### Minimum optical phonon frequencies for crystals that contain zirconium

For this exercise, 17 crystals that contain zirconium were calculated with PBE in VASP 6.6.1, and the table gives their minimum optical phonon frequencies. Unlike the other columns, the mean atomic mass comes straight from the formula and not from the calculations.

```
crystal            min. optical phonon at Γ (cm⁻¹)  mean atomic mass (u)
YZr (WC type)                                 84.2                 90.06
Zr3GeO8 (C222)                               111.9                 39.52
ZrHfGe2O8 (I-4)                              144.8                 45.25
Li2ZrMoO6 (R3)                               146.0                 29.70
Y2ZrCdO6 (P2_1/c)                             19.0                 47.74
ZrCuSi2 (P4/nmm)                             137.8                 52.73
Zr2TiSnO8 (I-42m)                             83.2                 39.75
Zr3GeO8 (Cmmm)                                70.4                 39.52
MgZrN2 (R-3m)                                153.8                 35.89
ZrHf4C5 (I4/mmm)                              92.7                 86.52
Zr2HfSnO8 (P-4m2)                            −58.6                 50.64
ZrSiO4 (I-4m2)                               103.7                 30.55
Sr2ZrHfO6 (Amm2)                              15.1                 54.09
ZrGeO4 (P2_1/c)                               29.9                 37.98
SrZrN2 (R-3m)                                 62.5                 51.71
ZrTiO4 (Cmmm)                               −210.5                 33.85
ZrHfTi2S8 (Cmm2)                              45.7                 51.83
```

The mean atomic mass does not follow the minimum optical phonon frequency in any clear way for these crystals. Of the crystals in the table, MgZrN2 has the highest minimum optical phonon frequency, 153.8 cm⁻¹, and ZrTiO4 the lowest, −210.5 cm⁻¹. A word on reading the table: the phonon frequencies shown as negative are imaginary frequencies. They show that this form of the structure is not stable.